The density, static permittivity and maximum zone-centre phonon frequency without LO shift of 9 crystals of four elements follow. They were calculated with VASP, using PBEsol.

<table>
<tr><th>crystal</th><th>structure</th><th>density (g/cm³)</th><th>static relative permittivity</th><th>max. phonon at Γ, no LO shift (cm⁻¹)</th></tr>
<tr><td>AlGaInN3</td><td>C2/m</td><td>6.9</td><td>43.30</td><td>663.6</td></tr>
<tr><td>Zr2GeSnO8</td><td>I-4</td><td>6.4</td><td>32.43</td><td>733.9</td></tr>
<tr><td>Li2TaBiO6</td><td>R3</td><td>7.5</td><td>30.10</td><td>771.0</td></tr>
<tr><td>HfZn2GeO6</td><td>R3</td><td>7.6</td><td>23.72</td><td>750.9</td></tr>
<tr><td>LaMg2SbO6</td><td>R-3</td><td>5.2</td><td>15.53</td><td>692.7</td></tr>
<tr><td>CaLi2GeO4</td><td>I-42m</td><td>3.7</td><td>10.11</td><td>702.3</td></tr>
<tr><td>MgZnCd2S4</td><td>P3m1</td><td>4.0</td><td>8.69</td><td>371.0</td></tr>
<tr><td>Cs2CdSe2O6</td><td>R-3m</td><td>5.2</td><td>8.52</td><td>778.7</td></tr>
<tr><td>Li2VCuS4</td><td>P-42m</td><td>2.3</td><td>5.12</td><td>499.0</td></tr>
</table>

In most cases a higher density goes with a higher static permittivity. This is a tendency, not a law. Compare HfZn2GeO6 and AlGaInN3. The density of HfZn2GeO6 is higher: 7.6 g/cm³ against 6.9 g/cm³. But its static permittivity is lower: 23.72 against 43.30. Of all entries, AlGaInN3 has the highest static permittivity: 43.30. At the other end is Li2VCuS4, with 5.12.